# Calculated distance to the site's neighbours and substitution energy of point defects in crystals that contain silicon

Here you will find 10 point defects in crystals that contain silicon with their distance to the site's neighbours and substitution energy, each value calculated using PET-OMat-S as implemented in UPET 0.3.1.

```
crystal,crystal structure,defect,mean distance to neighbours (Å),substitution energy (eV)
SiO2,R32,"Al-doped, cell of 27 atoms",1.7548,2.03
Si3Ge3N8,P31c,"Sb-doped, cell of 28 atoms",1.9888,5.79
Si2Ge3Sn,Imm2,"C-doped, +2.4% biaxial strain in the (001) plane, cell of 30 atoms",2.1545,1.79
Si3N4,P31c,"Ce-doped, cell of 28 atoms",2.1603,2.30
NiSi2,fluorite,"Co-doped, cell of 24 atoms",2.3184,-0.61
Si5Ge7,P3m1,"As-doped, cell of 36 atoms",2.5286,0.24
TiVSi4,P2_1/m,"W-doped, cell of 24 atoms",2.6667,0.93
Si2GeSn,Pmm2,"In-doped, cell of 24 atoms",2.7562,0.53
Ti3TaSi4,Pmmm,"W-doped, cell of 32 atoms",2.7679,0.69
CaSi,Cmcm,"Sc-doped, cell of 32 atoms",3.4082,0.06
```

The highest substitution energy in the table belongs to Sb-doped Si3Ge3N8, at 5.79 eV. At the other end, Co-doped NiSi2 has the lowest substitution energy, at -0.61 eV. Looking down the table, you will see that a smaller distance to the site's neighbours mostly comes with a higher substitution energy, although not in every case. Compare W-doped Ti3TaSi4 with Co-doped NiSi2. The substitution energy is 0.69 eV for W-doped Ti3TaSi4 and -0.61 eV for Co-doped NiSi2, so W-doped Ti3TaSi4 has the higher substitution energy. Even so, its distance to the site's neighbours is larger: 2.7679 Å against 2.3184 Å.

Defect energies are given for neutral defects, with atoms exchanged with the pure elements.